We calculated the net spin moment per atom, density of states near the Fermi level, Fermi velocity and degree of spin polarisation near the Fermi level of 20 crystals that contain manganese with LDA, using FLEUR MaX-R8.1, and collected the results in the table below. All structures had been relaxed with PBEsol before these calculations.

\begin{tabular}{lrrrrr}
\hline
crystal & structure & net moment per atom (μB) & DOS within 0.2 eV of the Fermi level (states/eV per atom) & mean Fermi velocity (×10⁵ m/s) & degree of spin polarisation (\%) \\
\hline
MnSi & P6\_3/mmc & 0.8 & 1.030 & 2.4 & 0.4 \\
MnFePd & P3m1 & 2.0 & 1.310 & 2.2 & 4.2 \\
MnNiAgGe & F-43m & 1.0 & 0.494 & 4.5 & 5.4 \\
MnRh2Sn & Heusler & 1.1 & 0.558 & 3.8 & 6.4 \\
MnBi & NiAs type & 1.6 & 0.636 & 4.5 & 10.5 \\
MnCoAgGe & F-43m & 0.9 & 0.819 & 3.3 & 21.2 \\
MnCrTe2 & P-3m1 & 1.7 & 0.779 & 2.5 & 23.2 \\
TiMnCo2 & Heusler & 1.2 & 0.561 & 2.6 & 23.9 \\
MnNiPd2 & Pmm2 & 1.0 & 1.351 & 2.2 & 25.5 \\
MgMn & CsCl type & 1.5 & 0.882 & 2.7 & 31.1 \\
MnNiRhSn & F-43m & 1.0 & 0.769 & 3.8 & 31.1 \\
MnCoNiPt & Pmmm & 1.0 & 1.205 & 2.6 & 36.2 \\
MnFe3 & P4/mmm & 1.7 & 1.176 & 2.3 & 40.1 \\
Mn2CdSi & P4/mmm & 1.1 & 0.648 & 3.5 & 41.1 \\
Nb2MnFe & P4/mmm & 0.2 & 0.837 & 3.2 & 43.2 \\
MnCo2Ni & P4/mmm & 0.8 & 1.553 & 2.2 & 46.2 \\
MnCu2Sb & Heusler & 0.9 & 0.536 & 4.1 & 51.5 \\
MnFe & CsCl type & 1.4 & 1.263 & 2.8 & 53.8 \\
MnBe3 & Cu3Au type & 0.2 & 0.561 & 2.7 & 60.0 \\
MnAl & CsCl type & 0.9 & 1.116 & 2.7 & 82.2 \\
\hline
\end{tabular}

The highest density of states near the Fermi level belongs to MnCo2Ni (1.553 states/eV per atom), the lowest density of states near the Fermi level to MnNiAgGe (0.494 states/eV per atom). Ordering the crystals by rising density of states near the Fermi level puts them roughly in order of falling Fermi velocity. MnFe and MnCrTe2 go against this. MnFe has the higher density of states near the Fermi level (1.263 states/eV per atom against 0.779 states/eV per atom), yet its Fermi velocity is higher (2.8 ×10⁵ m/s against 2.5 ×10⁵ m/s). Some of these crystals exist only on paper. Whether the others can all be made is not something these calculations show.